The table below lists the surface energy, mean nearest-neighbour distance, ionisation energy and minimum direct gap of 11 films with (11-20) faces, calculated with PBE in the unnamed plane-wave code.

```
crystal             crystal structure    film  surface energy (J/m²)  mean nearest-neighbour distance (Å)  ionisation energy (eV)  minimum direct gap (eV)
GaInN2(11-20)                     R3m   5.1 Å                    1.3                                1.952                   5.112                     0.63
Li2ClF(11-20)                    P3m1  10.7 Å                    0.0                                1.954                   7.307                     5.55
AlGaIn2N4(11-20)                 P3m1   8.4 Å                    1.2                                1.954                   5.308                     0.79
ScInN2(11-20)                    P3m1   8.9 Å                    1.4                                2.083                   4.592                     1.28
Al2Ga3P5(11-20)                   R3m   7.8 Å                    0.8                                2.354                   5.550                     1.62
Al3As2P(11-20)                   P3m1   8.0 Å                    0.7                                2.403                   5.481                     1.43
AlInSbAs(11-20)                  P3m1   6.5 Å                    0.5                                2.566                   5.077                     1.10
CdPbSeS(11-20)                    R3m   6.3 Å                    0.3                                2.581                   5.372                     1.66
Al3In2Sb5(11-20)                  R3m   4.5 Å                    0.4                                2.686                   5.010                     1.40
Ga3InSb4(11-20)                   R3m   8.9 Å                    0.4                                2.702                   4.553                     0.79
Cd2Hg2Te3Se(11-20)                R3m   4.6 Å                    0.1                                2.726                   5.306                     1.48
```

- On the whole, the minimum direct gap tended to be larger where the ionisation energy was higher.
- An exception to this was found in AlGaIn2N4(11-20) compared with Al3In2Sb5(11-20): 5.308 eV against 5.010 eV for the ionisation energy, which is higher for AlGaIn2N4(11-20), but 0.79 eV against 1.40 eV for the minimum direct gap, which is smaller for AlGaIn2N4(11-20).
- The minimum direct gap was largest for Li2ClF(11-20) (5.55 eV) and smallest for GaInN2(11-20) (0.63 eV).
- The 6 crystals that contain indium had a mean minimum direct gap of 1.00 eV, the others one of 2.35 eV.